# Crystals of two elements, mean nearest-neighbour distance, c-axis Drude plasma energy and product of resistivity and mean free path

Below are mean nearest-neighbour distance, c-axis Drude plasma energy and product of resistivity and mean free path of 12 crystals of two elements, calculated with AM05 using VASP 6.6.1. The mean atomic mass needs no calculation, just the formula.

```
crystal            mean nearest-neighbour distance (Å)  c-axis Drude plasma energy (eV)  mean atomic mass (u)  resistivity × mean free path (×10⁻¹⁶ Ω m²)
VB2 (P6/mmm)                                     1.907                             6.72                 24.19                                         7.0
TiN (P6_3/mmc)                                   2.006                             6.32                 30.94                                         8.5
HfB2 (P6/mmm)                                    2.034                             4.57                 66.70                                        21.6
NbN (NiAs type)                                  2.205                             3.95                 53.46                                        20.4
MoP (WC type)                                    2.433                             6.18                 63.46                                        10.8
NiCu (P4/mmm)                                    2.464                             5.27                 61.12                                         6.6
AlRe2 (I4/mmm)                                   2.620                             4.35                133.13                                        11.9
TaRe2 (CdI2 type)                                2.696                             7.71                184.46                                         5.8
TaMo2 (CdI2 type)                                2.727                             7.94                124.28                                         7.4
NbRh (P4/mmm)                                    2.765                             7.86                 97.91                                         5.6
AgAu (P4/mmm)                                    2.852                             8.40                152.42                                         9.3
CaLi (CsCl type)                                 3.435                             5.38                 23.51                                        11.2
```

Where the product of resistivity and mean free path is larger, the c-axis Drude plasma energy is mostly lower. One exception is AgAu. Its product of resistivity and mean free path is larger than that of NiCu (9.3 ×10⁻¹⁶ Ω m² vs 6.6 ×10⁻¹⁶ Ω m²), but its c-axis Drude plasma energy is higher (8.40 eV vs 5.27 eV). AgAu tops the table in c-axis Drude plasma energy with 8.40 eV, while NbN sits at the bottom with 3.95 eV.